Listed below are 9 crystals of space group Cmm2 that contain germanium with their lattice parameter c and Young's modulus, each worked out in the unnamed code with PBEsol.

```
crystal     c (Å)  Young's modulus (GPa)
Si5GeSn2     5.77                 111.24
SiGe2SnO8    5.85                 328.66
HfSiGe2O8    5.87                 330.80
SiGe2PbO8    5.96                 273.39
WSiGe2O8     5.98                 318.66
HfSiGeSnO8   6.00                 305.96
SiGeSn2O8    6.02                 296.77
Hf2SiGeO8    6.05                 315.03
TiNbSiGe     7.54                 175.04
```

The Young's modulus ranges from 111.24 GPa for Si5GeSn2 up to 330.80 GPa for HfSiGe2O8. Sorting by lattice parameter c leaves the Young's modulus scattered without a clear pattern. The 3 crystals that contain hafnium have a mean Young's modulus of 317.26 GPa. The others average 250.63 GPa.